# Density and volume per atom computed for a set of crystals of space group P4_2/mcm

The table lists 10 crystals of space group P4_2/mcm with their density and volume per atom. We calculated these values with PBE, using VASP 6.6.1.

```
crystal,density (g/cm³),volume per atom (Å³)
K,0.88,74.1
PdB3,4.91,11.7
Ca2O,1.70,31.3
Tl,10.72,31.6
C,2.07,9.6
GaSe4,4.38,29.2
ScAl3F,1.70,28.3
Ba2ZnP2,4.51,29.6
Ag3Sb2,7.11,26.5
CuH2,4.17,8.7
```

The table gives no clear link between the density and the volume per atom. Mean atomic mass in u, divided by volume per atom in Å³ and multiplied by 1.6605, gives the density in g/cm³. Among these crystals, the volume per atom is largest for K (74.1 Å³). It is smallest for CuH2 (8.7 Å³).